Entries: 17 crystals of two elements. Columns: densities of states near the Fermi level, as calculated with RPBE in Elk 10.4.9. The crystal structures had been relaxed with PBEsol before these calculations. The mean atomic mass is not a calculated result. It follows from the formula.

| crystal | mean atomic mass (u) | DOS within 0.2 eV of the Fermi level (states/eV per atom) |
|---|---|---|
| SrAu5 (P6/mmm) | 178.7 | 0.335 |
| ScPt3 (Cu3Au type) | 157.5 | 0.670 |
| Ru2W (I4/mmm) | 128.7 | 1.533 |
| WMo2 (I4/mmm) | 125.2 | 0.566 |
| InAg (Cmmm) | 111.3 | 0.279 |
| WN (P6_3/mmc) | 98.9 | 0.306 |
| WN (wurtzite) | 98.9 | 0.671 |
| TaC (P6_3/mmc) | 96.5 | 0.435 |
| HfN (NiAs type) | 96.2 | 0.255 |
| NiRu2 (C2/m) | 86.9 | 1.196 |
| AlTc2 (I4/mmm) | 73.7 | 0.542 |
| MnSe (zinc blende) | 67.0 | 0.319 |
| NbP (rock salt) | 61.9 | 0.720 |
| LiAg (CsCl type) | 57.4 | 0.291 |
| MoN (NiAs type) | 55.0 | 0.805 |
| MoC (P6_3/mmc) | 54.0 | 0.331 |
| MgNi (CsCl type) | 41.5 | 0.587 |

The density of states near the Fermi level is highest for Ru2W and lowest for HfN, at 1.533 states/eV per atom and 0.255 states/eV per atom. In this set, the mean atomic mass does not follow the density of states near the Fermi level in any clear way. SrAu5 and MoC have nearly the same density of states near the Fermi level (0.335 states/eV per atom and 0.331 states/eV per atom), but their mean atomic mass differs clearly: 178.7 u against 54.0 u.